## Computed formation energy and Young's modulus for crystals that contain molybdenum

Below are 8 crystals that contain molybdenum with their formation energy and Young's modulus. All values were calculated with PET-MAD-S 1.6 in UPET 0.3.1.

| crystal | formation energy (eV/atom) | Young's modulus (GPa) |
|---|---|---|
| Mo2Si3C5 (Imm2) | 0.2317 | 212.16 |
| W2MoSiGe5 (C2) | 0.0349 | 298.11 |
| RhMo3 (Pm-3n) | -0.0262 | 250.30 |
| Ta2W2Mo (Fmm2) | -0.0328 | 216.55 |
| Mo2SiP (P-6m2) | -0.5337 | 379.91 |
| HfMoC (P31m) | -0.5493 | 286.60 |
| HfTaMoC3 (C2/m) | -0.6201 | 355.03 |
| NbMo2N3 (P6_3/mmc) | -0.7272 | 453.56 |

The table suggests that the Young's modulus tends to be lower in crystals whose formation energy is higher, at least as a rule. There are exceptions, such as W2MoSiGe5 compared with Ta2W2Mo. The formation energy is higher for W2MoSiGe5, at 0.0349 eV/atom rather than -0.0328 eV/atom, and yet the Young's modulus is higher, at 298.11 GPa rather than 216.55 GPa. The formation energy ranges from -0.7272 eV/atom for NbMo2N3 up to 0.2317 eV/atom for Mo2Si3C5.